Computed band gaps for crystals with the cubic perovskite structure

For 9 crystals with the cubic perovskite structure, the table lists band gaps. These are calculated values, obtained with RPBE in VASP. Bear in mind that the structures were relaxed with a different method, PBE, before these runs. I worked out the mean atomic mass from each formula, so it isn't a product of the calculations.

```
crystal	mean atomic mass (u)	band gap (eV)
SrVO3	37.3	0.00
LaFeO3	48.6	0.00
SrTiO3	36.7	1.82
LaAlO3	42.8	3.55
KCdCl3	51.6	1.95
RbCdCl3	60.8	1.92
LaMnO3	48.4	0.00
SrSnO3	50.9	1.05
SrMoO3	46.3	0.00
```

The band gap and the mean atomic mass seem to vary quite independently of each other in these crystals.